Each of the 16 films that contain indium in the table has its band gap, surface energy and mean nearest-neighbour distance listed, as calculated with PBE in Quantum ESPRESSO 7.5.

```
crystal            crystal structure    film  band gap (eV)  surface energy (J/m²)  mean nearest-neighbour distance (Å)
In2BiSb(11-20)                   R3m   4.8 Å          0.885                    0.2                                 2.87
KIn2AgSe2(11-20)               P-3m1   4.1 Å          0.922                    0.2                                 2.76
In4SbAsP2(010)                    Cm  10.9 Å          0.716                    0.4                                 2.61
InP(11-20)                  wurtzite   8.4 Å          1.419                    0.5                                 2.54
In2SeS(100)                   Pmn2_1   6.1 Å          0.704                    0.5                                 2.51
AlGaInP3(010)                     Cm   6.0 Å          0.675                    0.8                                 2.39
Al2InP3(11-20)                  P3m1   8.0 Å          1.459                    0.7                                 2.38
AlInCu2Se4(11-20)              P-3m1   7.9 Å          1.607                    0.0                                 2.38
In2B(001)                       Pnnm   5.7 Å          0.000                    0.6                                 2.30
ScInN2(11-20)                   R-3m   4.9 Å          0.000                    2.1                                 2.20
Sc3InN4(11-20)                  R-3m   4.9 Å          0.000                    2.5                                 2.19
YScInN3(11-20)                  P3m1   6.7 Å          0.908                    1.8                                 2.15
In2O3(0001)                     R-3c   9.8 Å          1.363                    1.0                                 2.10
ScInO3(100)                     C2/m   5.8 Å          2.616                    0.9                                 2.08
ScAlInN3(11-20)                 P3m1   6.3 Å          0.181                    1.8                                 2.01
InAlN2(11-20)                    R3m  10.0 Å          0.844                    1.3                                 1.93
```

The largest mean nearest-neighbour distance in the table belongs to In2BiSb(11-20), at 2.87 Å. At the other end is InAlN2(11-20), with 1.93 Å. There is a tendency for the surface energy to be lower in crystals whose mean nearest-neighbour distance is larger. An exception appears with ScInN2(11-20) (mean nearest-neighbour distance 2.20 Å, surface energy 2.1 J/m²) and ScInO3(100) (mean nearest-neighbour distance 2.08 Å, surface energy 0.9 J/m²): the crystal with the larger mean nearest-neighbour distance, ScInN2(11-20), has the higher surface energy.